We begin with a table of 15 films that contain nickel, giving the density of states near the Fermi level and work function of each as calculated with r2SCAN in the program VASP 6.6.1. It should be borne in mind that the atomic positions and cell shapes come from a prior relaxation with PBEsol.

| crystal | crystal structure | film | DOS within 0.2 eV of the Fermi level (states/eV per atom) | work function (eV) |
|---|---|---|---|---|
| NiSi2AsP2(010) | – | 11 Å, As at the surface | 0.387 | 5.389 |
| Al2CoNi(001) | P2_1 | 9.1 Å | 0.580 | 4.463 |
| CoNi2Si6(10-10) | P-3m1 | 6.6 Å | 0.494 | 4.904 |
| CoNi4(001) | C2/m | 15.7 Å | 1.178 | 4.551 |
| CoNi6(100) | C2/m | 5.0 Å | 1.154 | 4.634 |
| Mg3NiC4(010) | Immm | 10.8 Å | 0.290 | 3.784 |
| NiCu2Pt(010) | C2/m | 7.9 Å | 0.951 | 4.716 |
| CoNi2(0001) | CdI2 type | 12.0 Å | 0.959 | 4.737 |
| ZrTiNiSi3(010) | Amm2 | 5.6 Å | 0.928 | 4.402 |
| NiSb(10-10) | NiAs type | 6.8 Å | 0.811 | 4.771 |
| FeNi2Pt(110) | Pmmm | 4.2 Å | 0.757 | 5.121 |
| Ce2NiSi3(11-20) | P-6m2 | 8.1 Å | 1.177 | 3.694 |
| CaNi2P2(100) | I4/mmm | 5.8 Å | 0.433 | 3.883 |
| NiSi(001) | Pnma | 11.0 Å | 0.355 | 4.460 |
| MnFe3NiPt(110) | P4mm | 5.4 Å | 0.712 | 4.663 |

The highest density of states near the Fermi level in the table belongs to CoNi4(001), at 1.178 states/eV per atom, and the lowest to Mg3NiC4(010), at 0.290 states/eV per atom. No clear tendency links the work functions to the densities of states near the Fermi level of these crystals. A near match in work function between CoNi6(100) and MnFe3NiPt(110) (4.634 eV against 4.663 eV) does not carry over to the density of states near the Fermi level, which is 1.154 states/eV per atom for CoNi6(100) and 0.712 states/eV per atom for MnFe3NiPt(110).